## Distance to the site's neighbours and change in volume per atom for a set of point defects in crystals that contain rhodium

The table below lists the distance to the site's neighbours and change in volume per atom of 8 point defects in crystals that contain rhodium, all calculated with PET-OMat-S in UPET.

```
crystal   crystal structure                                                                defect  mean distance to neighbours (Å)  change in volume (%)
Co3Rh                 P-6m2                                                              11.1% Pd                            2.613                  0.31
RhRu5                  Pmm2                                                                10% Pt                            2.731                  1.08
MnRhSb         half-Heusler                                            In-doped, cell of 24 atoms                            2.695                  0.50
RhSi                  P2_13                                            Sb-doped, cell of 32 atoms                            2.638                  2.51
PtRhRu2                P3m1                                                              6.25% Co                            2.697                 -0.59
CrRh3            Cu3Au type                                                              16.7% Pt                            2.694                  1.67
Zr2Rh3Mo               R-3m  Hf-doped, −1.5% biaxial strain in the (0001) plane, cell of 24 atoms                            3.082                 -0.09
RhP2                 P2_1/c                                            Fe-doped, cell of 36 atoms                            2.268                 -1.20
```

Sb-doped RhSi has the largest change in volume per atom in the table at 2.51 %, while Fe-doped RhP2 has the smallest at -1.20 %. There is no obvious connection between the distance to the site's neighbours and the change in volume per atom across these crystals. For PtRhRu2 with 6.25% Co and CrRh3 with 16.7% Pt the distance to the site's neighbours is practically the same (2.697 Å and 2.694 Å), whereas the change in volume per atom comes out at -0.59 % and 1.67 % respectively.